For 11 crystals of three elements, the longitudinal speed of sound, Poisson's ratio and volume per atom were calculated with PET-OMAD-S in UPET. The values are collected in the following table.

| crystal | longitudinal speed of sound (km/s) | Poisson's ratio | volume per atom (Å³) |
|---|---|---|---|
| TiSi3C4 (P3m1) | 10.02 | 0.26 | 10.99 |
| Ga2PN (R3m) | 6.09 | 0.28 | 15.48 |
| Sc3AgIr2 (P-3m1) | 4.41 | 0.35 | 17.02 |
| MgAlAu2 (P6_3/mmc) | 3.95 | 0.32 | 17.60 |
| CuAuSn (I4/mmm) | 3.46 | 0.37 | 17.68 |
| Si2GeSn (P4/mmm) | 4.83 | 0.32 | 19.64 |
| Cu4Br3Cl (P-43m) | 3.68 | 0.41 | 20.93 |
| LaYS2 (P4/mmm) | 5.11 | 0.34 | 22.55 |
| Cd3PbSe4 (Pm-3m) | 3.67 | 0.31 | 23.83 |
| SrCaTe2 (P4/mmm) | 3.86 | 0.26 | 33.74 |
| K7NaSe4 (P-43m) | 3.42 | 0.31 | 35.42 |

Of all entries, K7NaSe4 shows the largest volume per atom and TiSi3C4 the smallest, with values of 35.42 Å³ and 10.99 Å³. The table shows a tendency for the volume per atom to be smaller in crystals whose longitudinal speed of sound is higher. The trend does not hold for LaYS2 and MgAlAu2. Although the longitudinal speed of sound of LaYS2 is higher, at 5.11 km/s compared with 3.95 km/s, its volume per atom is larger: 22.55 Å³ against 17.60 Å³. With a longitudinal speed of sound of 3.46 km/s for CuAuSn and 3.42 km/s for K7NaSe4, the two crystals are almost equal in this respect. Their volume per atom, however, is 17.68 Å³ and 35.42 Å³.